### Comparing ionisation energy and electron affinity across films with (110) faces

The table lists the ionisation energy and electron affinity of 13 films with (110) faces. All values were calculated with PBE in GPAW 26.7.0. The structures used here come from an earlier relaxation with r2SCAN.

| crystal | crystal structure | film | ionisation energy (eV) | electron affinity (eV) |
|---|---|---|---|---|
| CdO(110) | zinc blende | 5.4 Å | 5.5 | 4.7 |
| AlN(110) | zinc blende | 9.3 Å | 5.6 | 2.9 |
| SnPbO3(110) | Cmcm | 12.4 Å | 5.3 | 3.6 |
| NaNO2(110) | Imm2 | 15.2 Å | 5.6 | 3.2 |
| Ag4WO4(110) | I4/mmm | 9.9 Å | 4.8 | 3.8 |
| GaN(110) | zinc blende | 6.4 Å | 5.8 | 4.1 |
| CdSiBi2(110) | I-42d | 11.5 Å | 4.1 | 3.9 |
| AlSb(110) | zinc blende | 6.6 Å | 4.8 | 4.7 |
| ScN(110) | zinc blende | 10.3 Å | 3.6 | 2.1 |
| K2SiF6(110) | Fm-3m | 11.4 Å | 8.2 | 1.4 |
| Si3Sn(110) | C2/m | 7.7 Å, H-capped | 4.9 | 3.1 |
| InAs(110) | zinc blende | 8.6 Å | 4.8 | 3.9 |
| PbSe(110) | rock salt | 11.0 Å | 4.2 | 4.1 |

Compare CdO(110) and AlN(110). Their ionisation energy is nearly equal, at 5.5 eV and 5.6 eV. Their electron affinity differs clearly, at 4.7 eV and 2.9 eV. Looking at the ionisation energy and the electron affinity together, we find no clear relation between them. The mean electron affinity is 2.8 eV for the 3 crystals that contain silicon. It is 3.7 eV for the other crystals.